## Results for crystals of space group P3m1: volume per atom and density

All values below come from MACE-MPA-0 calculations in MACE and give the volume per atom and density of 11 crystals of space group P3m1.

| crystal | volume per atom (Å³) | density (g/cm³) |
|---|---|---|
| GaAlSb2 | 29.858 | 4.7 |
| In2AsN | 21.891 | 6.0 |
| Mg2Zn4SeS5 | 21.817 | 3.5 |
| InCuAg2 | 18.269 | 9.0 |
| Si3Ge2C | 17.783 | 3.8 |
| InNiAg | 16.537 | 9.4 |
| NiIr2SiGe2 | 14.825 | 11.5 |
| MgGeN2 | 12.499 | 4.2 |
| NaAlGaAgO4 | 12.046 | 5.0 |
| Ga3In3B2N8 | 11.757 | 6.1 |
| V2Si3C5 | 10.951 | 3.7 |

Knowing the density of a crystal here says little about its volume per atom. Density equals the mean atomic mass divided by the volume per atom. With mass in u and volume in Å³, multiplying by 1.6605 gives g/cm³. Of all entries, V2Si3C5 shows the smallest volume per atom, 10.951 Å³, and GaAlSb2 the largest volume per atom, 29.858 Å³. The crystals In2AsN and Ga3In3B2N8 have nearly the same density, 6.0 g/cm³ and 6.1 g/cm³, but clearly different volumes per atom, 21.891 Å³ and 11.757 Å³.